Here are 8 crystals that contain carbon with their bulk modulus and c-axis phonon-limited electron mobility at 300 K, calculated with PBEsol using Quantum ESPRESSO 7.5. For the mobility, the bands were fitted to HSE06 in VASP, and the electron–phonon couplings come from a GGA in Quantum ESPRESSO. As for the mean atomic mass, that is taken from the formula rather than calculated.

| crystal | bulk modulus (GPa) | mean atomic mass (u) | c-axis phonon-limited electron mobility at 300 K (cm²/(V s)) |
|---|---|---|---|
| TiSi2C3 (I-4m2) | 199.64 | 23.3 | 7.6 |
| Sc4C3 (R-3m) | 122.66 | 30.8 | 30.9 |
| TiSiC2 (R3m) | 189.70 | 25.0 | 57.3 |
| MgC2 (I4/mmm) | 74.06 | 16.1 | 102.0 |
| MgB2C2 (P-3m1) | 232.22 | 14.0 | 257.3 |
| CO2 (I-42d) | 147.61 | 14.7 | 387.2 |
| LiBC (P6_3/mmc) | 156.41 | 9.9 | 612.3 |
| SiC (P-6m2) | 200.02 | 20.0 | 1665.8 |

Crystals with a higher mean atomic mass mostly have a lower c-axis phonon-limited electron mobility at 300 K, though not in every case. SiC and MgB2C2 go the other way. The mean atomic mass is 20.0 u for SiC and 14.0 u for MgB2C2, so higher for SiC, but the c-axis phonon-limited electron mobility at 300 K of SiC is higher, 1665.8 cm²/(V s) against 257.3 cm²/(V s). Looking at c-axis phonon-limited electron mobility at 300 K, SiC comes out highest at 1665.8 cm²/(V s) and TiSi2C3 lowest at 7.6 cm²/(V s).